## Computed electron affinity and band gap for films that contain chlorine

For 7 films that contain chlorine, we calculated electron affinity and band gap with r2SCAN in GPAW. The results are in the table. Geometries were taken from an earlier relaxation with PBEsol.

| crystal | crystal structure | film | electron affinity (eV) | band gap (eV) |
|---|---|---|---|---|
| Na3YCl6(11-20) | R-3 | 10.5 Å | 2.29 | 5.032 |
| Cs2HfCl6(110) | Fm-3m | 10.9 Å | 2.96 | 4.538 |
| InAuCl2(001) | – | 9 Å, Au at the surface | 3.56 | 3.015 |
| AgCl(001) | rock salt | 5.4 Å | 4.04 | 1.863 |
| Ga2AsCl(100) | Pmn2_1 | 4.0 Å | 3.97 | 1.487 |
| Cs2Ga2Br3Cl3(110) | Fmm2 | 15.0 Å | 4.47 | 1.210 |
| Si4Cl(111) | – | 13 Å, H-capped, Cl at the surface | 4.83 | 1.056 |

Where the electron affinity is larger, the band gap is usually smaller. Not all crystals follow this. AgCl(001) has a larger electron affinity than Ga2AsCl(100), 4.04 eV against 3.97 eV. Its band gap, 1.863 eV, is still larger than the 1.487 eV of Ga2AsCl(100). Across the table, the electron affinity ranges from 2.29 eV for Na3YCl6(11-20) to 4.83 eV for Si4Cl(111).